For this exercise, 6 crystals that contain bismuth were calculated with revPBE in Quantum ESPRESSO, and the table gives their net spin moments per atom. The structures were not relaxed with the same method: that step was done earlier with PBEsol. Keep in mind that the mean atomic mass needs no calculation of this kind, since the formula alone fixes it.

```
crystal        structure  net moment per atom (μB)  mean atomic mass (u)
TiFe2BiO6             R3                       0.9                 46.45
TiFeRuBiO6            R3                       0.5                 50.98
TiRu2BiO6             R3                       0.1                 55.50
BiFeO3               R3m                       0.7                 62.56
BaMnBiP           I4/mmm                       0.0                108.06
NiReBi      half-Heusler                       1.0                151.29
```

Comparing the net spin moment per atom and the mean atomic mass column, we find no clear trend between them. Looking down the net spin moment per atom column, the largest value belongs to NiReBi (1.0 μB) and the smallest to BaMnBiP (0.0 μB).